### Comparison of effective hole mass and effective electron mass across sheets that contain selenium

The table lists the effective hole mass and effective electron mass of 11 sheets that contain selenium, calculated with GLLB-SC in GPAW. Relaxation of the structures was done separately, with r2SCAN+D3(BJ), before the present calculations.

```
crystal            form  hole mass (mₑ)  electron mass (mₑ)
GaSe           4 layers             3.2               0.150
InSe           3 layers             3.3               0.167
Ga2TeSe    single layer             0.2               0.176
Ga4Se3S        2 layers             3.0               0.254
WTeSe          2 layers             0.5               0.355
SnSeS      single layer             0.5               0.356
W2MoSeS5   single layer             0.5               0.368
Hf2Se3S    single layer             0.2               0.391
WMoSe3S    single layer             0.5               0.419
HfPtSe2S2      2 layers             0.4               0.443
Ga2SeS         3 layers             4.8               0.464
```

Ga2SeS shows the largest effective electron mass of the set, 0.464 mₑ, and GaSe the smallest, 0.150 mₑ. The effective hole mass and the effective electron mass show no evident connection here. Crystals that contain sulfur, 7 in number, show a mean effective electron mass of 0.385 mₑ, while the others show 0.212 mₑ.